# Minimum optical phonon frequency, maximum zone-centre phonon frequency without LO shift and volume per atom for a set of crystals of space group P-3m1

The following table contains the minimum optical phonon frequency, maximum zone-centre phonon frequency without LO shift and volume per atom of 16 crystals of space group P-3m1. All values are calculated, using PET-OMat-S in UPET.

| crystal | min. optical phonon at Γ (cm⁻¹) | max. phonon at Γ, no LO shift (cm⁻¹) | volume per atom (Å³) |
|---|---|---|---|
| Zr4In2CN | 57.17 | 571 | 18.1 |
| Lu2SeO2 | 99.77 | 468 | 16.2 |
| ScGaBN3 | -344.32 | 934 | 11.0 |
| TlIr2Ge2 | 17.89 | 270 | 18.8 |
| LaScO3 | 67.46 | 609 | 14.0 |
| Zn3TeSe2 | -51.36 | 158 | 21.0 |
| Bi2SbS3 | 26.53 | 209 | 24.7 |
| LuGa2InO6 | 76.27 | 660 | 12.1 |
| Hg3TeSe2 | -72.04 | 103 | 26.0 |
| Ta2NbN3 | 68.68 | 538 | 11.0 |
| Al6Co2CuIr3 | 66.82 | 341 | 13.1 |
| MnWSb2 | 129.89 | 183 | 21.1 |
| Ba3CaMn4O12 | -202.75 | 689 | 13.0 |
| W2MoO9 | -145.19 | 981 | 14.2 |
| La2SO2 | 98.41 | 395 | 19.9 |
| Ni2Ag3 | 71.31 | 227 | 16.4 |

In most cases, a crystal with a larger volume per atom has a lower maximum zone-centre phonon frequency without LO shift. W2MoO9 and Ta2NbN3 run against this tendency. W2MoO9 has the larger volume per atom of the two (14.2 Å³ against 11.0 Å³), yet its maximum zone-centre phonon frequency without LO shift is higher (981 cm⁻¹ against 538 cm⁻¹). Taking the 3 crystals that contain selenium as a group gives a mean volume per atom of 21.1 Å³, compared with 16.0 Å³ for the rest of the table. Negative values in the phonon table denote imaginary frequencies. Their presence indicates that the structure is not stable in this form.